Density, shear modulus, mean nearest-neighbour distance and bulk modulus across crystals that contain lead, as calculated

Each of the 6 crystals that contain lead in this table has its density, shear modulus, mean nearest-neighbour distance and bulk modulus from a PBE calculation run in GPAW.

```
crystal,structure,density (g/cm³),shear modulus (GPa),mean nearest-neighbour distance (Å),bulk modulus (GPa)
SiPbC2,P3m1,7.470,94,2.0259,135.51
SnPbO3,cubic perovskite,8.911,81,2.2279,148.66
PbAs2O6,P-31m,6.302,54,1.9537,112.02
CaTi2PbO6,Pmm2,5.361,40,1.9721,71.03
YPbPTe,P4/mmm,6.555,35,3.0547,59.08
NaPb3,Cu3Au type,8.877,12,3.4933,33.30
```

No other crystal in the table reaches the density of SnPbO3, 8.911 g/cm³, and none falls below that of CaTi2PbO6, 5.361 g/cm³. In most rows, mean nearest-neighbour distance and density move together: a larger mean nearest-neighbour distance usually comes with a higher density. CaTi2PbO6 and PbAs2O6 do not fit the pattern. The mean nearest-neighbour distance of CaTi2PbO6, 1.9721 Å, is larger than that of PbAs2O6, 1.9537 Å, but its density is lower: 5.361 g/cm³ versus 6.302 g/cm³. With PBE, crystals usually come out slightly too large, so their densities are slightly too low.